## Formation energy and mean nearest-neighbour distance across a set of crystals of space group P4/mbm

The entries of the following table give the formation energy and mean nearest-neighbour distance of 10 crystals of space group P4/mbm, as computed with MACE-MPA-0 in MACE. The column for the mean atomic mass requires no calculation, as its values are determined by the chemical formula alone.

\begin{tabular}{lrrr}
\hline
crystal & formation energy (eV/atom) & mean atomic mass (u) & mean nearest-neighbour distance (Å) \\
\hline
LiNbO3 & -2.5292 & 29.6 & 2.081 \\
NaSbO3 & -1.6933 & 38.5 & 2.089 \\
NaNbO3 & -2.5690 & 32.8 & 2.118 \\
SrRuO3 & -1.9131 & 47.3 & 2.122 \\
SrTiO3 & -3.2958 & 36.7 & 2.125 \\
PbTiO3 & -2.4342 & 60.6 & 2.152 \\
LiHg2Si2 & 0.2304 & 92.9 & 2.597 \\
Zr2InCo2 & -0.3600 & 83.0 & 2.640 \\
Hf2In5 & -0.1537 & 133.0 & 3.071 \\
Sr3Hg2 & -0.4467 & 132.8 & 3.441 \\
\hline
\end{tabular}

In these crystals, a higher mean atomic mass generally goes along with a larger mean nearest-neighbour distance. Comparing NaSbO3 with NaNbO3 shows a departure from the tendency: NaSbO3 has the higher mean atomic mass (38.5 u versus 32.8 u) but the smaller mean nearest-neighbour distance (2.089 Å versus 2.118 Å). The two ends of the range in mean nearest-neighbour distance are marked by Sr3Hg2, with 3.441 Å, and by LiNbO3, with 2.081 Å.